# A look at formation energy, density and lattice parameter a in crystals of space group I4/m that contain nickel

For 9 crystals of space group I4/m that contain nickel, the formation energy, density and lattice parameter a shown below come from calculations with MACE-MPA-0, run in MACE 0.3.16.

| crystal | formation energy (eV/atom) | density (g/cm³) | a (Å) |
|---|---|---|---|
| NiIr4Si10 | -0.49 | 8.1 | 8.97 |
| Co4NiSi10 | -0.48 | 4.9 | 8.52 |
| NiRu4Si10 | -0.40 | 5.7 | 8.24 |
| Fe4Ni | 0.03 | 8.0 | 6.40 |
| Al4Ni | -0.16 | 3.8 | 6.11 |
| NbNi4 | -0.22 | 8.9 | 5.78 |
| Ni4Mo | -0.08 | 9.3 | 5.74 |
| Ni4W | -0.11 | 11.8 | 5.73 |
| Ni4Re | -0.03 | 12.0 | 5.71 |

Looking at formation energy alone, Fe4Ni leads with 0.03 eV/atom, and NiIr4Si10 trails with -0.49 eV/atom. By and large, the larger the lattice parameter a, the lower the formation energy. The tendency has exceptions, among them Fe4Ni and Ni4W. Although the lattice parameter a of Fe4Ni is larger, at 6.40 Å against 5.73 Å, its formation energy is higher: 0.03 eV/atom against -0.11 eV/atom. The 3 crystals that contain silicon have a mean formation energy of -0.46 eV/atom, the others one of -0.10 eV/atom.